This table collects 11 crystals of four elements together with their effective electron masses. The values come from calculations with PBE, run in CP2K. The mean atomic mass is worked out from the formula, not from the calculations.

```
crystal     structure  mean atomic mass (u)  electron mass (mₑ)
LiNb2AgO6          R3                  39.7                2.05
LaY2ScO6         P3m1                  45.8                1.34
CaLi3MnP3         R-3                  26.1                1.30
La2LuY3O9          Cm                  57.6                1.03
Sr2HfTiO6        I4/m                  49.8                0.77
LuScTa2Se8         Cm                 101.1                0.51
V3GeTe5Se        Fmm2                  94.2                0.48
YTl2AuCl6       Fm-3m                  90.7                0.48
Y2Al3BN6           Cm                  29.5                0.47
La2LuInO6          R3                  66.4                0.47
Mg2ZrTiO6      P4/mmm                  28.4                0.26
```

The effective electron mass runs from 0.26 mₑ for Mg2ZrTiO6 up to 2.05 mₑ for LiNb2AgO6. Knowing the mean atomic mass of a crystal here does not tell you much about its effective electron mass.